Calculations with LDA in VASP yield the band gap and electron affinity for 9 sheets that contain bromine. These values make up the table.

| crystal | form | band gap (eV) | electron affinity (eV) |
|---|---|---|---|
| MgBr2 | single layer | 4.802 | 2.64 |
| Mg4IBr7 | single layer | 4.298 | 2.65 |
| Mg4I3Br5 | single layer | 3.812 | 2.70 |
| Mg4I5Br3 | single layer | 3.577 | 2.94 |
| Cd2Br3Cl | single layer | 3.311 | 4.00 |
| CdBr2 | parallel, Br over Br | 3.027 | 4.22 |
| Cd2I2BrCl | single layer | 2.332 | 4.06 |
| PbIBr | single layer | 2.225 | 4.30 |
| CrSBr | single layer | 0.344 | 5.30 |

Crystals with a larger electron affinity tend to have a smaller band gap. The tendency does not hold for CdBr2 and Cd2I2BrCl. Although the electron affinity is larger for CdBr2, at 4.22 eV compared with 4.06 eV, its band gap of 3.027 eV is larger than the 2.332 eV of Cd2I2BrCl. For the 4 crystals that contain magnesium, the mean band gap is 4.122 eV. It is 2.248 eV for all other crystals.